# Crystals that contain silicon, band gap, effective electron mass and effective hole mass

This table holds the calculated band gap, effective electron mass and effective hole mass of 7 crystals that contain silicon. The calculations were done in VASP at the TASK level. The structures used here come from an earlier relaxation with HSE06. No calculation is involved in the mean atomic mass. It is fixed by the formula.

| crystal | structure | mean atomic mass (u) | band gap (eV) | electron mass (mₑ) | hole mass (mₑ) |
|---|---|---|---|---|---|
| ZnGa2SiAs4 | I-42m | 66.57 | 1.70 | 0.168 | 0.23 |
| ZnAlGaSiAs4 | I-4 | 61.23 | 2.21 | 0.350 | 0.27 |
| SiC | P6_3mc | 20.05 | 2.95 | 0.329 | 0.59 |
| Si3N4 | P6_3/m | 20.04 | 6.02 | 0.491 | 0.96 |
| Si5SnN8 | Pm | 26.51 | 4.44 | 0.645 | 1.16 |
| Si2N2O | Cmc2_1 | 20.04 | 7.41 | 0.468 | 2.09 |
| Hf3Si3N8 | C2 | 52.27 | 2.83 | 0.685 | 2.89 |

Hf3Si3N8 has the largest effective hole mass of all entries (2.89 mₑ), while ZnGa2SiAs4 has the smallest (0.23 mₑ). In most cases, the crystal with the larger effective hole mass also has the larger effective electron mass. SiC and ZnAlGaSiAs4 go against this tendency. With an effective hole mass of 0.59 mₑ, SiC is above ZnAlGaSiAs4 (0.27 mₑ), while the effective electron mass of SiC, 0.329 mₑ, is smaller than that of ZnAlGaSiAs4, 0.350 mₑ. The mean effective hole mass is 1.77 mₑ for the 4 crystals that contain nitrogen and 0.36 mₑ for all others.